Table: Young's modulus, Poisson's ratio and transverse speed of sound for crystals that contain nitrogen

We look at 17 crystals that contain nitrogen in this table. The columns hold the Young's modulus, Poisson's ratio and transverse speed of sound. Every value was calculated with MACE 0.3.16 using MACE-MPA-0.

```
crystal     structure  Young's modulus (GPa)  Poisson's ratio  transverse speed of sound (km/s)
Ta2MoN3           P-6                 190.57           0.3911                              2.33
ZrTaSiN           R3m                 112.27           0.3550                              2.16
TaNbN            P31m                 265.14           0.3416                              2.91
Nb4CN3           Fmm2                 369.10           0.3289                              4.17
Ga3InAsN3        Amm2                  97.75           0.3202                              2.49
Hf2Ti2TaN5       Imm2                 293.67           0.3164                              3.20
Sr6GaN5      P6_3/mcm                  69.99           0.3063                              2.49
Sc5InN6         P-6m2                 186.34           0.3027                              4.08
TiMoCN           P4mm                 357.64           0.2968                              4.46
Sc2GaN3         P-6m2                 179.29           0.2959                              3.98
HfV2CN2          P3m1                 341.84           0.2856                              3.84
Ti2NbVN4         C2/m                 328.58           0.2706                              4.51
TiVN           P4/nmm                 300.44           0.2643                              4.58
GaAlN2           R-3m                 325.26           0.2555                              4.77
GePN3            Amm2                 262.35           0.2471                              5.16
Sc4GaN5          I4/m                 322.63           0.2250                              5.25
Ca3PN           Pm-3m                 116.89           0.2185                              4.32
```

The transverse speed of sound and the Poisson's ratio tend to move in opposite directions in this table. A crystal with a higher transverse speed of sound will most often have a lower Poisson's ratio. A few may break the pattern. Not every pair follows the trend. For Nb4CN3 the transverse speed of sound is 4.17 km/s and the Poisson's ratio is 0.3289. For Sr6GaN5 they are 2.49 km/s and 0.3063. So Nb4CN3 has the higher transverse speed of sound, but its Poisson's ratio is higher. The mean transverse speed of sound is 2.65 km/s for the 4 crystals that contain tantalum. It is 4.16 km/s for the others in the table. Start with the extremes. Sc4GaN5 has the highest transverse speed of sound in the table, at 5.25 km/s. ZrTaSiN has the lowest, at 2.16 km/s.

These results say nothing about whether each crystal can be made. A few of them are known only on paper.